For 8 crystals that contain niobium, the band gap and effective electron mass were calculated with SCAN using VASP 6.6.1, and the results are collected in the table below. Each crystal structure was first relaxed with PBE, and the calculations were then performed on the relaxed structures. Unlike the other columns, the mean atomic mass was not calculated. It is fixed by the formula of each crystal.

```
crystal	structure	mean atomic mass (u)	band gap (eV)	electron mass (mₑ)
NbV3O10	Amm2	29.0	1.88	1.479
YNbO4	P2/c	41.0	3.77	2.027
Ta2NbVO10	Amm2	47.6	2.15	1.377
Y2TaNbO8	P2	48.3	3.94	3.528
LaNbO4	I4_1/a	49.3	4.54	3.255
NbN	I4_1md	53.5	0.51	0.499
Lu2TaNbO8	P2	62.6	3.95	3.709
TaNb3N4	Pmm2	64.5	0.58	0.491
```

As the effective electron mass becomes larger, the band gap mostly becomes larger too, with some exceptions. Compare NbV3O10 with Ta2NbVO10: NbV3O10 has the larger effective electron mass (1.479 mₑ against 1.377 mₑ) but the smaller band gap (1.88 eV against 2.15 eV). At the top of the range for effective electron mass is Lu2TaNbO8, with 3.709 mₑ. At the bottom is TaNb3N4, with 0.491 mₑ.